### Selected crystals of space group Pmm2 and their calculated minimum optical phonon frequency and volume per atom

Listed below are 9 crystals of space group Pmm2 together with their minimum optical phonon frequency and volume per atom. These quantities were computed with PET-OMat-S, and the calculations were run in UPET.

```
crystal       min. optical phonon at Γ (cm⁻¹)  volume per atom (Å³)
ZrNbV2Si4                                  62                 15.30
Li2AsH2Cl                               -1789                 16.50
Hf3Ta5N8                                   84                 11.05
Co5Ru3Si2Ge2                             -120                 12.31
Mg3AsP                                    101                 23.29
CrMoO6                                   -400                 15.18
TaWAs2                                     76                 17.00
Co3IrMo4                                   59                 13.49
TaNb5N6                                   143                 11.09
```

Of all the entries, Mg3AsP shows the largest volume per atom (23.29 Å³), while Hf3Ta5N8 shows the smallest volume per atom (11.05 Å³). The volume per atom does not follow the minimum optical phonon frequency in any recognizable way across the crystals listed. Taken as a group, the 3 crystals that contain arsenic reach a mean volume per atom of 18.93 Å³. The mean for the rest of the table is 13.07 Å³.

In the table of phonon frequencies, a negative value denotes an imaginary frequency, which indicates that the structure is not stable in this form. Computations of this nature leave open whether every one of these crystals can be produced, and a number of them remain theoretical.